Band gaps, calculated with mBJ in VASP 6.6.1, for 8 crystals of space group Cmc2_1 that contain oxygen. Values are below. Note on geometry. Relaxed earlier with PBEsol, a different method. Mean atomic mass here is a formula value, not an output of the runs.

| crystal | mean atomic mass (u) | band gap (eV) |
|---|---|---|
| Ti2N2O | 28 | 2.7 |
| Ge2As2O | 62 | 1.0 |
| Li2GeO3 | 22 | 6.0 |
| Si2N2O | 20 | 6.8 |
| Mg3Ti2O7 | 23 | 3.9 |
| Si2As2O | 44 | 1.6 |
| ScTaO4 | 48 | 4.7 |
| Li2SiO3 | 15 | 7.6 |

As mean atomic mass goes up, band gap mostly goes down. A few rows do not fit. Compare ScTaO4 and Ti2N2O. ScTaO4 has the higher mean atomic mass, 48 u against 28 u. But its band gap is larger, 4.7 eV against 2.7 eV.